The following table summarizes the density, effective electron mass and band gap calculated for 8 crystals that contain fluorine, where every calculation used rVV10 in VASP 6.6.1.

| crystal | structure | density (g/cm³) | electron mass (mₑ) | band gap (eV) |
|---|---|---|---|---|
| C5F4 | P2_1/c | 2.1 | 6.63 | 2.900 |
| H3C8NOF2 | P2_1/c | 1.9 | 4.05 | 0.908 |
| HfTiN2F2 | P-4m2 | 7.4 | 3.15 | 2.129 |
| SnH22C16Br6N2F2 | P-1 | 2.5 | 2.24 | 1.720 |
| SiH22C16Br6N2F2 | P-1 | 2.3 | 2.16 | 2.024 |
| MoAsF | R3m | 6.3 | 0.97 | 1.139 |
| Y2PF3 | Cmmm | 3.0 | 0.81 | 0.786 |
| HfSnN2F2 | P-4m2 | 8.1 | 0.32 | 1.374 |

A smaller effective electron mass is mostly found in crystals whose density is higher. This trend does not hold for every pair, however. Of HfTiN2F2 and SiH22C16Br6N2F2, HfTiN2F2 has the higher density (7.4 g/cm³ against 2.3 g/cm³), yet its effective electron mass (3.15 mₑ) is larger than that of SiH22C16Br6N2F2 (2.16 mₑ). The density ranges from 1.9 g/cm³ for H3C8NOF2 to 8.1 g/cm³ for HfSnN2F2. A mean density of 2.2 g/cm³ is found for the 4 crystals that contain carbon, against 6.2 g/cm³ for the remaining crystals.